### Calculated values of net spin moment per atom and density of states near the Fermi level for crystals that contain cobalt

The table lists the net spin moment per atom and density of states near the Fermi level of 10 crystals that contain cobalt, calculated with LDA in SIESTA. The calculations start from structures previously relaxed with PBEsol. Unlike the other columns, the mean atomic mass is derived from the formula rather than calculated.

```
crystal	structure	net moment per atom (μB)	DOS within 0.2 eV of the Fermi level (states/eV per atom)	mean atomic mass (u)
Fe5Co4Pd	P4/mmm	2.06	0.81	62.14
Co7Pt	Fmm2	1.44	0.87	75.95
In2Fe4Co	R-3m	1.42	0.68	73.14
CoNi	CsCl type	1.11	1.84	58.81
Co2Cu	I4/mcm	1.08	1.16	60.47
Co2NiRu2	R3m	0.66	1.34	75.74
In2Co3Te2	R-3m	0.19	1.09	94.52
CoPdGe	P4/nmm	0.13	1.03	79.33
GaCo4Ge3	R3	0.07	0.89	65.42
Li4In2CoCu	R3m	0.00	0.52	47.48
```

Across these crystals, the density of states near the Fermi level does not follow the mean atomic mass in any clear way. CoNi has the highest density of states near the Fermi level in the table, and Li4In2CoCu has the lowest density of states near the Fermi level. For the 3 crystals that contain indium, the mean density of states near the Fermi level is 0.76 states/eV per atom. The remaining crystals average 1.13 states/eV per atom.